Magnesium-doped crystals: density of states near the Fermi level, change in volume per atom and distance to the site's neighbours

This table lists the density of states near the Fermi level, change in volume per atom and distance to the site's neighbours of 17 magnesium-doped crystals, which I calculated with PBEsol in VASP.

```
crystal,crystal structure,defect,DOS within 0.4 eV of the Fermi level (states/eV per atom),change in volume (%),mean distance to neighbours (Å)
Hg,P6/mmm,"Mg-doped, cell of 27 atoms",0.3,-1.50,3.16
CaHgBi,half-Heusler,"Mg-doped, cell of 24 atoms",0.5,0.15,3.12
Zr5Pb3,P6_3/mcm,"Mg-doped, cell of 32 atoms",0.7,-0.35,3.08
ScOs2,P6_3/mmc,"Mg-doped, cell of 36 atoms",0.9,-0.17,3.05
Li,hcp,"Mg-doped, cell of 48 atoms",0.5,-0.01,3.05
TiSb2,I4/mcm,"Mg-doped, cell of 24 atoms",0.5,1.93,2.98
GaInTe2,R-3m,"Mg-doped, cell of 28 atoms",0.4,-0.73,2.96
AuSn,NiAs type,"Mg-doped, cell of 32 atoms",0.3,-0.88,2.83
LiAl,I4_1/amd,"Mg-doped, −0.75% biaxial strain in the (001) plane, cell of 32 atoms",0.2,1.22,2.79
TiTaMo2,Heusler,"Mg-doped, cell of 32 atoms",1.0,0.35,2.77
AlPd,CsCl type,"Mg-doped, cell of 32 atoms",0.3,0.54,2.70
SrZn13,Fm-3c,"Mg-doped, cell of 28 atoms",0.2,1.61,2.67
ZnCu,CsCl type,"Mg-doped, cell of 32 atoms",0.3,1.15,2.59
Si2GeC,R3m,"Mg-doped, cell of 28 atoms",0.2,-3.91,2.58
Au2PbP2,Cmcm,"Mg-doped, cell of 30 atoms",0.3,0.76,2.51
NaZnH3,cubic perovskite,"Mg-doped, cell of 40 atoms",0.0,-0.47,2.49
Ga2PN,P3m1,"Mg-doped, cell of 36 atoms",0.1,-0.17,1.98
```

As a rule, the density of states near the Fermi level is higher where the distance to the site's neighbours is larger, though not in every case. Compare Mg-doped Hg with Mg-doped TiTaMo2. With 3.16 Å against 2.77 Å, Mg-doped Hg has a larger distance to the site's neighbours, yet its density of states near the Fermi level of 0.3 states/eV per atom is lower than the 1.0 states/eV per atom of Mg-doped TiTaMo2. Of all the crystals here, Mg-doped Hg has the largest distance to the site's neighbours (3.16 Å) and Mg-doped Ga2PN the smallest distance to the site's neighbours (1.98 Å). Although Mg-doped LiAl (2.79 Å) and Mg-doped TiTaMo2 (2.77 Å) are close in distance to the site's neighbours, their density of states near the Fermi level differs clearly, with 0.2 states/eV per atom for Mg-doped LiAl against 1.0 states/eV per atom for Mg-doped TiTaMo2.